Crystals of two elements: elastic constant C44, elastic constant C11, bulk modulus and minimum direct gap

The following 8 crystals of two elements were calculated with revPBE in GPAW 26.7.0, and the table gives their elastic constant C44, elastic constant C11, bulk modulus and minimum direct gap.

```
crystal           C44 (GPa)  C11 (GPa)  bulk modulus (GPa)  minimum direct gap (eV)
ZnO (rock salt)        81.3     209.87                 157                    1.892
MgO (wurtzite)         56.5     181.66                 108                    3.413
SiGe (wurtzite)        44.0     152.05                  71                    0.380
PbS (rock salt)        20.1     114.08                  49                    0.586
PbSe (rock salt)       17.2     105.19                  43                    0.517
PbTe (rock salt)       14.0      95.10                  35                    0.879
AlSb (wurtzite)        23.2      88.77                  47                    0.967
MgTe (wurtzite)        10.9      49.73                  32                    2.422
```

The highest bulk modulus in the table belongs to ZnO (157 GPa), the lowest to MgTe (32 GPa). Crystals with a higher bulk modulus tend to have a higher elastic constant C44 as well, though not in every case. A counterexample is PbS against AlSb: its bulk modulus is higher (49 GPa against 47 GPa), but its elastic constant C44 of 20.1 GPa is lower than the 23.2 GPa of AlSb. In the series PbS 49 GPa, PbSe 43 GPa, PbTe 35 GPa, where one element is replaced by the next heavier member of its group, the bulk modulus falls monotonically.